## Calculated density, formation energy and volume per atom for crystals that contain nickel

The table lists the density, formation energy and volume per atom of 10 crystals that contain nickel, calculated with SevenNet-l3i5 in SevenNet. Mean atomic masses are obtained from the formula and are not results of the calculations.

```
crystal          structure  density (g/cm³)  formation energy (eV/atom)  mean atomic mass (u)  volume per atom (Å³)
NiPt2IrGe2           P-4m2            14.59                      -0.315                 131.1                 14.91
CoNiPt2Ir4Si8           Cm            10.98                      -0.645                  93.8                 14.18
In2NiCu2Ag3            R3m             9.24                       0.032                  92.4                 16.61
NiTe             NiAs type             8.37                      -0.214                  93.1                 18.49
Ti4Ni4PtSiGe2           Pm             7.84                      -0.712                  66.2                 14.03
AlNi3             P6_3/mmc             7.50                      -0.449                  50.8                 11.24
YNi2           cubic Laves             7.40                      -0.445                  68.8                 15.43
CoNiSiGe            Pmn2_1             7.18                      -0.400                  54.6                 12.62
FeNiB2              Pmc2_1             6.97                      -0.311                  34.0                  8.11
TiAlNi                Amm2             5.29                      -0.511                  44.5                 13.97
```

- The largest volume per atom in the set belongs to NiTe, at 18.49 Å³, while FeNiB2 has the smallest volume per atom, at 8.11 Å³.
- The mean atomic mass mostly increases together with the volume per atom.
- Compared with NiPt2IrGe2, In2NiCu2Ag3 has a larger volume per atom (16.61 Å³ against 14.91 Å³) but a lower mean atomic mass (92.4 u against 131.1 u), contrary to the trend.
- Although their volume per atom is almost equal, at 14.18 Å³ for CoNiPt2Ir4Si8 and 13.97 Å³ for TiAlNi, the two differ clearly in mean atomic mass: 93.8 u against 44.5 u.